Lanthanum-doped crystals: change in volume per atom, distance to the site's neighbours and substitution energy

The table below lists the change in volume per atom, distance to the site's neighbours and substitution energy of 8 lanthanum-doped crystals, calculated with PET-MAD-S 1.6 in UPET 0.3.1.

| crystal | crystal structure | defect | change in volume (%) | mean distance to neighbours (Å) | substitution energy (eV) |
|---|---|---|---|---|---|
| RbCu4S3 | P4/mmm | La-doped, cell of 32 atoms | -5.17 | 3.5370 | -1.951 |
| BaAlSi | P-6m2 | La-doped, cell of 24 atoms | -2.30 | 3.4819 | -0.470 |
| SrGa2 | P6/mmm | La-doped, cell of 24 atoms | -1.11 | 3.3808 | -0.597 |
| Y5Ir3 | P4/ncc | La-doped, cell of 32 atoms | 0.58 | 3.1614 | 0.384 |
| Ba3P4 | Fdd2 | La-doped, cell of 28 atoms | -1.97 | 3.1605 | -0.275 |
| YB6 | Pm-3m | La-doped, cell of 56 atoms | 0.92 | 3.0145 | -0.972 |
| Sr2TiRuO6 | P4/mmm | La-doped, cell of 40 atoms | 0.33 | 2.7203 | -1.943 |
| YAuO2 | P6_3/mmc | La-doped, cell of 32 atoms | 2.08 | 2.4017 | 0.604 |

The change in volume per atom ranges from -5.17 % for La-doped RbCu4S3 to 2.08 % for La-doped YAuO2. In general, the distance to the site's neighbours tends to be smaller where the change in volume per atom is larger, though not in every case. Not every pair follows the pattern. For La-doped SrGa2 and La-doped Ba3P4, the changes in volume per atom are -1.11 % and -1.97 %, so La-doped SrGa2 has the larger change in volume per atom, yet the distances to the site's neighbours are 3.3808 Å and 3.1605 Å, and the distance to the site's neighbours of La-doped SrGa2 is the larger one. The 3 crystals that contain yttrium have a mean change in volume per atom of 1.19 %, and the others one of -2.04 %.